## Calculated effective electron mass and band gap for crystals that contain gallium

We calculated the effective electron mass and band gap of 6 crystals that contain gallium with GLLB-SC in GPAW 26.7.0. The table gives the values. Structural relaxation had been carried out earlier with r2SCAN+rVV10, and the relaxed structures were used as given.

```
crystal  structure  electron mass (mₑ)  band gap (eV)
Ga2BN3        Amm2                0.39          4.161
GaB2N3        Amm2                0.64          5.990
Ga5BN6       P-62m                0.27          3.409
GaN       P6_3/mmc                0.22          3.061
GaBN2        P-62m                0.51          4.875
Ga2SeS       P-6m2                0.21          2.139
```

Every crystal held the same place in the ranking by effective electron mass as in the ranking by band gap. The largest effective electron mass in the table was found for GaB2N3 (0.64 mₑ), the smallest effective electron mass for Ga2SeS (0.21 mₑ).